### Computed density and minimum direct gap for a set of crystals of two elements

Calculated values (SCAN+rVV10, VASP) of the density and minimum direct gap are tabulated for 10 crystals of two elements.

| crystal | structure | density (g/cm³) | minimum direct gap (eV) |
|---|---|---|---|
| Se2C | rutile | 3.13 | 2.4 |
| AlN | rock salt | 4.18 | 6.6 |
| ZnS | P6_3mc | 4.21 | 2.7 |
| SnS2 | CdI2 type | 4.39 | 2.2 |
| CdS | zinc blende | 4.79 | 1.5 |
| ZrO2 | P4_2/mnm | 5.34 | 4.1 |
| CdSe | wurtzite | 5.59 | 1.0 |
| CdTe | P3_121 | 6.51 | 0.6 |
| PdO2 | CdI2 type | 6.90 | 1.8 |
| Bi2Te3 | R-3m | 7.77 | 0.3 |

Where the density is higher, the minimum direct gap is mostly smaller. ZrO2 and Se2C run against this. ZrO2 has the higher density (5.34 g/cm³ against 3.13 g/cm³), but its minimum direct gap, 4.1 eV, is larger than the 2.4 eV of Se2C. The 3 crystals that contain cadmium have a mean minimum direct gap of 1.0 eV, the others one of 2.9 eV.